For 14 films with (11-20) faces, we calculated the band gap and surface energy. The calculations used LDA and were carried out in SIESTA.

```
crystal,crystal structure,film,band gap (eV),surface energy (J/m²)
Ge2TeS(11-20),R3m,8.0 Å,0.72,0.42
MgCdTeS(11-20),R3m,8.6 Å,1.92,0.43
In2SiS(11-20),R3m,4.3 Å,1.46,0.50
Bi(11-20),R-3m,9.1 Å,0.00,0.53
InAs(11-20),wurtzite,4.3 Å,1.74,0.54
GeSn2C(11-20),P3m1,5.9 Å,0.00,0.55
KYF4(11-20),R-3m,5.9 Å,6.51,0.66
SrCdF4(11-20),R-3m,5.9 Å,3.94,0.80
AuSn(11-20),NiAs type,4.3 Å,0.00,0.96
Al4PN3(11-20),P3m1,4.9 Å,1.40,1.61
ScInN2(11-20),P3m1,3.5 Å,1.67,1.63
Zr2AuIrSn2(11-20),R3m,9.0 Å,0.00,2.09
GaAlN2(11-20),P3m1,6.2 Å,2.40,2.44
MoN(11-20),P6_3/mmc,5.6 Å,0.00,3.00
```

Sorting the crystals by band gap does not sort them by surface energy in any recognisable way.